**Computed density, mean nearest-neighbour distance and band gap for crystals of space group P-43m**

For 9 crystals of space group P-43m I ran LDA calculations in GPAW 26.7.0 to get the density, mean nearest-neighbour distance and band gap. The values are in the table. Mean atomic masses follow from the formulas alone.

| crystal | mean atomic mass (u) | density (g/cm³) | mean nearest-neighbour distance (Å) | band gap (eV) |
|---|---|---|---|---|
| Si3GeC4 | 26 | 4.024 | 1.8924 | 1.6 |
| Be4SeS3 | 26 | 3.025 | 2.1025 | 2.4 |
| Ga3InP4 | 56 | 4.397 | 2.3817 | 1.2 |
| Hf3TiO8 | 59 | 9.542 | 1.9773 | 3.4 |
| Ga3BAs4 | 65 | 5.448 | 2.2405 | 0.6 |
| NbCu3Se4 | 75 | 5.940 | 2.4047 | 1.3 |
| Zn3HgSe4 | 89 | 6.449 | 2.4412 | 0.6 |
| GaIn3As4 | 89 | 5.712 | 2.5162 | 0.0 |
| Ga4Sb3As | 90 | 5.684 | 2.5315 | 0.0 |

Taking only the 3 crystals that contain arsenic, I get a mean band gap of 0.2 eV. The others give 1.8 eV. Crystals with a larger mean nearest-neighbour distance mostly have a smaller band gap, though not in every case. Compare NbCu3Se4 and Ga3BAs4. The mean nearest-neighbour distance of NbCu3Se4 is larger (2.4047 Å against 2.2405 Å), and still its band gap is larger (1.3 eV against 0.6 eV).

I expect these LDA band gaps to be on the low side compared with measurements.